The table below lists the ionisation energy, band gap and mean nearest-neighbour distance of 14 sheets that contain oxygen. All values were calculated with PBE in VASP.

```
crystal   ionisation energy (eV)  band gap (eV)  mean nearest-neighbour distance (Å)
MgO                        4.924            2.9                                1.999
SrBi2O4                    4.730            2.8                                2.149
TiO2                       8.297            2.7                                1.980
IO3                        8.089            1.9                                1.873
CaSnO2                     3.827            1.9                                2.166
PtO2                       6.992            1.7                                2.051
Pb4SO3                     4.111            1.5                                2.401
Pb2SO                      4.131            1.3                                2.623
PbO2                       8.096            1.3                                2.241
WMoO4                      6.541            1.1                                2.041
Bi2S2O                     5.172            1.0                                2.520
Pb4S3O                     3.837            0.9                                2.612
Sc4Se3O3                   5.481            0.8                                2.249
Bi4Se3O3                   5.776            0.7                                2.514
```

Of all the crystals in the table, MgO had the largest band gap (2.9 eV), and Bi4Se3O3 had the smallest band gap (0.7 eV). When the crystals were compared, those with a larger mean nearest-neighbour distance mostly had a smaller band gap. This did not hold for Pb2SO and Sc4Se3O3. The mean nearest-neighbour distance of Pb2SO was larger, 2.623 Å against 2.249 Å, yet its band gap was larger, 1.3 eV against 0.8 eV. Another exception was CaSnO2 compared with WMoO4. With 2.166 Å, CaSnO2 had the larger mean nearest-neighbour distance (against 2.041 Å for WMoO4), yet we obtained a larger band gap for CaSnO2, 1.9 eV against 1.1 eV.